For 7 crystals of space group Pm-3m that contain phosphorus, we calculated the lattice parameter a, formation energy and density with PBE, using Quantum ESPRESSO. The results are collected in the table below. No calculation was needed for the mean atomic mass, which is given by the formula.

| crystal | a (Å) | formation energy (eV/atom) | density (g/cm³) | mean atomic mass (u) |
|---|---|---|---|---|
| Ca3PCl3 | 5.71 | -2.057 | 2.301 | 36.8 |
| Mn3GaP | 4.39 | 0.186 | 5.200 | 53.1 |
| Y4PS3 | 5.56 | -1.989 | 4.662 | 60.3 |
| Y4PSe3 | 5.74 | -1.791 | 5.484 | 77.9 |
| La4PS3 | 5.92 | -2.061 | 5.453 | 85.3 |
| Y4PTe3 | 6.05 | -1.365 | 5.776 | 96.2 |
| La4SbP3 | 6.19 | -1.440 | 5.392 | 96.3 |

The largest lattice parameter a belongs to La4SbP3, at 6.19 Å. The smallest belongs to Mn3GaP, at 4.39 Å. In most cases, the crystal with the higher mean atomic mass also has the larger lattice parameter a. Compare Mn3GaP and Ca3PCl3: Mn3GaP has a higher mean atomic mass, 53.1 u against 36.8 u, and still its lattice parameter a of 4.39 Å is smaller than the 5.71 Å of Ca3PCl3. Down one group (Y4PS3 5.56 Å, Y4PSe3 5.74 Å, Y4PTe3 6.05 Å), the lattice parameter a increases without exception.